The density, mean nearest-neighbour distance and maximum zone-centre phonon frequency without LO shift of 14 crystals of two elements follow. They were calculated with UPET, using PET-MAD-S 1.6. The mean atomic mass is taken directly from the formula.

```
crystal	density (g/cm³)	mean atomic mass (u)	mean nearest-neighbour distance (Å)	max. phonon at Γ, no LO shift (cm⁻¹)
Ge3C (P-4m2)	5.654	57.48	2.159	564.15
Si7Ge3 (R3m)	3.297	41.45	2.370	494.95
Au4C3 (R-3m)	12.597	117.70	2.104	493.07
CuO (rock salt)	7.229	39.77	2.091	375.40
MoC (rock salt)	8.598	53.98	2.185	342.25
ZrNi2 (cubic Laves)	8.346	69.54	2.589	311.23
MgZn2 (cubic Laves)	5.371	51.69	2.716	278.27
Nb3Ir (Pm-3n)	11.445	117.73	2.651	275.00
CuRu (WC type)	10.676	82.31	2.611	243.52
TiZn (CsCl type)	6.139	56.62	2.710	226.74
MgZn (CsCl type)	4.330	44.84	2.816	223.82
NbAu3 (P4/mmm)	15.957	170.95	2.885	189.74
InCu (P4/mmm)	8.790	89.18	2.827	146.29
GaAg (CsCl type)	8.482	88.80	2.827	114.99
```

The density and the mean atomic mass tend to rise together. A higher density usually comes with a higher mean atomic mass. An exception: CuO has a higher density than MgZn2 (7.229 g/cm³ against 5.371 g/cm³). Its mean atomic mass is lower all the same (39.77 u against 51.69 u). MgZn2 has heavier atoms than CuO. Still, MgZn2 is the less dense crystal. Its atoms take up more room: 15.98 Å³ against 9.14 Å³. That explains the result fully. The tendency also fails for MoC compared with Ge3C. MoC has the higher density (8.598 g/cm³ against 5.654 g/cm³). Its mean atomic mass is nevertheless lower (53.98 u against 57.48 u). The atoms of Ge3C are heavier on average, yet Ge3C is less dense than MoC. The reason is volume. The volume per atom is 16.88 Å³ for Ge3C and 10.43 Å³ for MoC. Density is mean atomic mass over volume per atom, so the larger volume decides it. For the 3 crystals that contain zinc, the density averages 5.280 g/cm³. The remaining crystals average 9.188 g/cm³. The density ranges from 3.297 g/cm³ for Si7Ge3 to 15.957 g/cm³ for NbAu3.